The formation energy, maximum atomic spin moment and band gap shown for the following 10 crystals with the spinel structure were obtained by calculation, with PBE as the method and SIESTA as the code. The mean atomic mass comes from the formula of each crystal rather than from the calculations. The band gaps here come from PBE, which usually underestimates them compared with measurement.

```
crystal	mean atomic mass (u)	formation energy (eV/atom)	max. spin moment of an atom (μB)	band gap (eV)
MnCr2S4	41.02	-0.7836	4.3	0.45
Cr2CdS4	49.23	-0.7653	2.9	0.56
ZnNi2O4	35.25	-1.1076	0.8	0.00
MgCr2Se4	63.45	-0.7635	3.2	0.80
Sc2FeS4	39.14	-1.5130	3.3	0.00
Cr2CuSe4	69.06	-0.4604	3.1	0.00
FeCo2O4	33.96	-1.1253	3.5	0.00
Cr2CuS4	42.25	-0.6704	2.9	0.00
Cr2HgS4	61.83	-0.6697	2.9	0.00
In2FeS4	59.10	-0.5163	3.3	0.00
```

As a rule, the mean atomic mass is higher where the formation energy is higher, though the trend is not strict. One exception is In2FeS4. Its formation energy of −0.5163 eV/atom is higher than the −0.7635 eV/atom of MgCr2Se4, but its mean atomic mass, 59.10 u, is lower than that of MgCr2Se4, 63.45 u. At −0.4604 eV/atom, the formation energy of Cr2CuSe4 is the highest in the set. At the other end is Sc2FeS4, with −1.5130 eV/atom. A similar formation energy does not mean a similar mean atomic mass. For Cr2CdS4 and MgCr2Se4, the formation energy is −0.7653 eV/atom and −0.7635 eV/atom, while the mean atomic mass is 49.23 u and 63.45 u. The mean formation energy is −0.6855 eV/atom among the 6 crystals that contain chromium and −1.0655 eV/atom among those that do not.